## Calculated net spin moment per atom, mean nearest-neighbour distance and density of states near the Fermi level of crystals that contain nickel

In GPAW, with PBEsol, the net spin moment per atom, mean nearest-neighbour distance and density of states near the Fermi level were calculated for 14 crystals that contain nickel, and the table reports the results.

```
crystal,structure,net moment per atom (μB),mean nearest-neighbour distance (Å),DOS within 0.2 eV of the Fermi level (states/eV per atom)
Fe6NiPt,P4/mmm,2.119,2.48,0.994
Mn2FeNi4Pt,Pmm2,1.230,2.49,1.198
Fe2Ni2Pt3Ir,Pmmm,1.178,2.61,0.875
Fe2Ni2PdPt3,Pmmm,1.170,2.63,0.860
Co2NiPt,Cmmm,1.112,2.53,1.093
MnInNiIr,F-43m,1.097,2.65,0.637
Fe2Ni2CuPt3,Pmmm,1.062,2.60,0.866
CoNi2,CdI2 type,0.994,2.45,1.162
MnNi2Sb,Heusler,0.958,2.58,0.541
CoNi2Pd,F-43m,0.851,2.48,1.364
LuNi5,P6/mmm,0.228,2.44,1.040
TiCoNiIr,Pmmm,0.200,2.58,0.857
Tl2NiSnTe4,I-42m,0.067,2.73,0.809
Al2Ni2Cu3Ag3,Pm,0.037,2.54,0.551
```

At 1.364 states/eV per atom, the density of states near the Fermi level of CoNi2Pd is the highest in the set. That of MnNi2Sb, 0.541 states/eV per atom, is the lowest. The density of states near the Fermi level and the mean nearest-neighbour distance tend to move in opposite directions: crystals with a higher density of states near the Fermi level mostly show a smaller mean nearest-neighbour distance. The tendency does not hold for Fe2Ni2Pt3Ir and Al2Ni2Cu3Ag3. Of the two, Fe2Ni2Pt3Ir has the higher density of states near the Fermi level (0.875 states/eV per atom against 0.551 states/eV per atom), while its mean nearest-neighbour distance is larger: 2.61 Å against 2.54 Å.